# Shear modulus, Debye temperature and maximum zone-centre phonon frequency without LO shift across crystals of three elements

For 10 crystals of three elements, the table gives the shear modulus, Debye temperature and maximum zone-centre phonon frequency without LO shift as calculated with SevenNet-l3i5 in SevenNet 0.13.0.

| crystal | shear modulus (GPa) | elastic Debye temperature (K) | max. phonon at Γ, no LO shift (cm⁻¹) |
|---|---|---|---|
| CuAg5Sn2 (Pmm2) | 11.91 | 144 | 138.2 |
| Mn3Zn4Pt (Cmmm) | 29.44 | 248 | 246.2 |
| Cd3SnS4 (Cmmm) | 22.05 | 239 | 252.5 |
| Na7InO4 (Cmmm) | 12.10 | 272 | 329.4 |
| La2ScO2 (I4/mmm) | 17.87 | 225 | 441.7 |
| VW2N3 (R32) | 121.76 | 478 | 509.1 |
| Ce3ZrO8 (P4/mmm) | 75.85 | 474 | 592.4 |
| Ta3NbC4 (Cmmm) | 158.43 | 525 | 638.5 |
| Al3P3N8 (P-6) | 87.72 | 797 | 1112.0 |
| B3AsO6 (C2) | 31.96 | 482 | 1407.8 |

Of all crystals listed, Ta3NbC4 shows the highest shear modulus, at 158.43 GPa, while CuAg5Sn2 shows the lowest, at 11.91 GPa. In most cases, the crystal with the higher Debye temperature also has the higher shear modulus. Compared with Cd3SnS4, Na7InO4 has a higher Debye temperature (272 K against 239 K) but a lower shear modulus (12.10 GPa against 22.05 GPa), contrary to the trend. Although the Debye temperature of VW2N3 (478 K) is close to that of B3AsO6 (482 K), the two differ clearly in shear modulus, with 121.76 GPa and 31.96 GPa.